# Maximum zone-centre phonon frequency without LO shift and bulk modulus of crystals of three elements

Calculated with PBE in the unnamed plane-wave code: maximum zone-centre phonon frequency without LO shift and bulk modulus of 16 crystals of three elements.

```
crystal             max. phonon at Γ, no LO shift (cm⁻¹)  bulk modulus (GPa)
YAlO3 (Imma)                                      733.82              185.26
NbVN2 (Pmm2)                                      611.96              312.18
Na4LiH5 (I4/mmm)                                 1098.61               24.50
GeSnC6 (P-42m)                                    965.41              219.34
Cu6PtAs (Fm-3m)                                   224.79              143.93
W3MoSi8 (Cmmm)                                    433.18              214.98
W2MoN3 (I4/mmm)                                   621.08              341.07
CaZn3O4 (Pm)                                      539.25              108.44
LaZnPt2 (P4/mmm)                                  161.92              105.90
Cs2RbI3 (I4/mmm)                                   63.65                8.53
TiVW2 (P2/m)                                      276.36              215.53
GaInSe2 (P4/mmm)                                  140.82               52.99
LuAl3O6 (R3)                                      708.62              187.87
InCu3O2 (Pmma)                                    582.12               62.40
LiPbN (P4_2/mmc)                                  715.88               59.47
ScIn3C3 (P6_3/mmc)                                621.46              111.50
```

W2MoN3 has the highest bulk modulus in the table, 341.07 GPa. Cs2RbI3 has the lowest, 8.53 GPa. In this table, bulk modulus and maximum zone-centre phonon frequency without LO shift show no clear relation. With bulk modulus values of 219.34 GPa and 215.53 GPa, GeSnC6 and TiVW2 are almost alike. In maximum zone-centre phonon frequency without LO shift they are not: 965.41 cm⁻¹ against 276.36 cm⁻¹. Of the crystals listed, 3 contain tungsten. For them the bulk modulus averages 257.19 GPa. The remaining crystals average 121.72 GPa.